# Table of lattice parameter c, elastic constant C11, Poisson's ratio and elastic constant C13, crystals of space group P3m1 that contain sulfur

The table holds calculated lattice parameter c, elastic constant C11, Poisson's ratio and elastic constant C13 of 7 crystals of space group P3m1 that contain sulfur. Method: PBEsol. Program: ABINIT.

| crystal | c (Å) | C11 (GPa) | Poisson's ratio | C13 (GPa) |
|---|---|---|---|---|
| Zn3HgSeS3 | 12.929 | 103 | 0.3273 | 46 |
| Zn3CdSeS3 | 12.883 | 107 | 0.3216 | 44 |
| Zn3HgSe2S2 | 13.053 | 100 | 0.3310 | 44 |
| Zn3CdSe2S2 | 13.022 | 101 | 0.3267 | 42 |
| Zn2HgTeS2 | 10.031 | 95 | 0.3428 | 42 |
| Zn2CdTeS2 | 9.991 | 96 | 0.3295 | 39 |
| MgZn2TeS2 | 9.843 | 97 | 0.3186 | 36 |

Zn3HgSeS3 has the highest elastic constant C13 in the table, 46 GPa. The lowest elastic constant C13 belongs to MgZn2TeS2, with 36 GPa. Sorted by lattice parameter c, the crystals show a mostly rising elastic constant C13. A crystal with a larger lattice parameter c usually has a higher elastic constant C13. Compare Zn3CdSe2S2 and Zn3CdSeS3. For Zn3CdSe2S2, the lattice parameter c is 13.022 Å, for Zn3CdSeS3 it is 12.883 Å. So the lattice parameter c of Zn3CdSe2S2 is larger. But the elastic constant C13 of Zn3CdSe2S2, 42 GPa, is lower than that of Zn3CdSeS3, 44 GPa. The mean elastic constant C13 is 44 GPa for the 4 crystals that contain selenium. It is 39 GPa for the rest.